This table holds calculated volume per atom, formation energy and minimum optical phonon frequency for 20 crystals of space group R3m that contain nitrogen, obtained with r2SCAN in the unnamed plane-wave code.

```
crystal,volume per atom (Å³),formation energy (eV/atom),min. optical phonon at Γ (cm⁻¹)
AuCSN,21.2,0.437,-88.70
In5AsP3N,24.1,-0.195,34.68
Ga2In5N7,14.4,-0.180,41.79
AgCSN,22.7,0.200,51.41
InN,15.6,-0.090,53.84
GaInSbN,21.7,0.041,61.17
Ga8As4P3N,20.2,-0.376,64.56
AlInSbN,21.6,-0.092,69.48
AlGa3InN5,12.0,-0.662,71.62
Sc2GaIn2N5,11.5,-0.837,78.13
Sc3GaInN5,11.2,-1.299,84.87
Sc2AlIn2N5,11.3,-1.040,85.96
GaN,11.4,-0.650,90.29
HfGe2N4,11.2,-0.491,93.34
WMoN,12.0,-0.225,113.32
CuCSN,17.0,0.097,119.17
ZnGeN2,11.5,-0.131,125.31
MgGeN2,11.9,-0.496,161.90
ZnSiN2,10.5,-0.635,173.43
B4P3N,10.3,-0.321,179.09
```

The formation energy ranged from -1.299 eV/atom for Sc3GaInN5 to 0.437 eV/atom for AuCSN. On the whole, the formation energy rose with the volume per atom, though not in every case.

One exception was Sc2GaIn2N5: its volume per atom was larger than that of B4P3N (11.5 Å³ against 10.3 Å³), yet its formation energy was lower (-0.837 eV/atom against -0.321 eV/atom). Averaged over the 3 crystals that contain scandium, the formation energy was -1.059 eV/atom, compared with -0.222 eV/atom for the others. The phonon frequencies were tabulated with imaginary values given as negative numbers, so a negative entry marked the structure as not stable in this form. Some of these crystals exist only on paper, and the calculations did not show whether all of them can be made.